## Results: density and electronic permittivity of crystals that contain lithium

This section reports the density and electronic permittivity of 15 crystals that contain lithium. The values were calculated with the unnamed plane-wave code, using r2SCAN.

| crystal | density (g/cm³) | electronic relative permittivity |
|---|---|---|
| Li3TaO4 (Pmn2_1) | 4.94 | 2.977 |
| LiAsO3 (R-3) | 4.54 | 3.339 |
| Cs2LiGaF6 (P-3m1) | 4.47 | 2.176 |
| NaLi3Nb4O12 (C2) | 4.16 | 3.877 |
| Cs2LiGaH4F2 (C2/m) | 3.90 | 2.879 |
| NaLiTe (P4/nmm) | 3.49 | 4.631 |
| LiAlSe2 (I-42d) | 3.43 | 4.566 |
| Li2Ga2SeS3 (C2) | 3.28 | 4.769 |
| NaLi2TaSe3S (Cm) | 2.96 | 2.853 |
| Na2LiTaSe3S (Cm) | 2.69 | 2.602 |
| NaLi3F4 (Pm-3m) | 2.68 | 1.930 |
| Ca3LiMgB3N6 (R-3m) | 2.65 | 4.161 |
| Li2PNO2 (Cmc2_1) | 2.65 | 2.854 |
| Li3N (P6/mmm) | 1.33 | 5.116 |
| LiH (rock salt) | 0.82 | 3.895 |

No tendency linking the electronic permittivity to the density could be identified from these data.